7 crystals of four elements. Columns: formation energy, volume per atom, density and band gap. Values calculated with r2SCAN, run in the unnamed plane-wave code.

```
crystal      structure  formation energy (eV/atom)  volume per atom (Å³)  density (g/cm³)  band gap (eV)
NiCu3Se2S2        Cmm2                       -0.22                  19.4             5.04            0.0
CrW3Mo2N6           R3                       -0.37                   9.7            12.51            0.0
Al3NiCuIr         Cmcm                       -0.48                  13.1             8.37            0.0
Ag2GePbO4        P-3m1                       -0.64                  15.2             7.62            0.0
Ti3Ta3Al2C4      P-3m1                       -0.85                  12.9             8.45            0.0
Al2W2S7O          Imm2                       -0.90                  18.6             4.92            0.0
HfNbCN              C2                       -1.27                  11.5            10.71            0.0
```

The largest volume per atom belongs to NiCu3Se2S2 (19.4 Å³) and the smallest to CrW3Mo2N6 (9.7 Å³). Where the volume per atom is larger, the density is mostly lower. NiCu3Se2S2 vs Al2W2S7O: the volume per atom of NiCu3Se2S2 is larger (19.4 Å³ vs 18.6 Å³), its density higher (5.04 g/cm³ vs 4.92 g/cm³). Contrary to the trend.